12 crystals that contain silicon listed. Their density, longitudinal speed of sound and elastic constant C44 were calculated with SevenNet-l3i5, run in SevenNet.

\begin{tabular}{lrrrr}
\hline
crystal & structure & density (g/cm³) & longitudinal speed of sound (km/s) & C44 (GPa) \\
\hline
CoPtSi & half-Heusler & 11.1 & 4.6 & 26.91 \\
CdSiN2 & P3m1 & 5.7 & 6.1 & 44.28 \\
VSiC2 & P6\_3mc & 3.9 & 9.0 & 44.22 \\
LuTaSi2O8 & I-4m2 & 6.8 & 7.2 & 91.93 \\
VCo2MoSi2 & P-4m2 & 6.4 & 6.3 & 46.86 \\
Ni6IrRuSi6Ge2 & R3 & 8.0 & 5.0 & 36.44 \\
Nb2CoNiSi2 & R-3m & 6.4 & 6.0 & 62.35 \\
CsAlSiO4 & P6\_3 & 3.6 & 5.9 & 43.30 \\
Fe3Si & Pm-3n & 7.2 & 6.2 & 39.95 \\
InFe6Si & R-3m & 7.9 & 5.1 & 24.74 \\
Si4SnC5 & P3m1 & 4.2 & 9.2 & 94.97 \\
VInSi2O8 & I-4m2 & 4.6 & 7.7 & 40.33 \\
\hline
\end{tabular}

Where the elastic constant C44 is higher, the longitudinal speed of sound is mostly higher as well. Nb2CoNiSi2 and VInSi2O8 go against this. Elastic constant C44: 62.35 GPa for Nb2CoNiSi2, 40.33 GPa for VInSi2O8. Longitudinal speed of sound: 6.0 km/s for Nb2CoNiSi2, 7.7 km/s for VInSi2O8. So Nb2CoNiSi2 has the higher elastic constant C44 but the lower longitudinal speed of sound. For elastic constant C44, Si4SnC5 is at the top with 94.97 GPa and InFe6Si at the bottom with 24.74 GPa.